Crystals of space group P3m1 that contain lead and their Young's modulus and elastic constant C44

For 9 crystals of space group P3m1 that contain lead, we calculated the Young's modulus and elastic constant C44 with PET-OMat-S as implemented in UPET. Calculations of this kind do not show whether all of these crystals can be made. Some of them exist only on paper.

| crystal | Young's modulus (GPa) | C44 (GPa) |
|---|---|---|
| Ge3Pb2C3 | 101 | 10 |
| Si5Pb | 91 | 30 |
| VSnPbC | 74 | 21 |
| Si2Pb | 71 | 26 |
| Si2GeSn2Pb | 69 | 25 |
| NbSnPbC | 69 | 25 |
| FePb2TeSe2 | 50 | 30 |
| Ge6SnPb | 43 | 11 |
| TaSnPbC | 36 | 3 |

- We find no clear link between the Young's modulus and the elastic constant C44 in this set.
- Averaged over the 5 crystals that contain tin, the Young's modulus is 58 GPa, against 78 GPa for the rest.
- Moving one element down its group gives the series VSnPbC 74 GPa, NbSnPbC 69 GPa, TaSnPbC 36 GPa, and the Young's modulus drops at every step.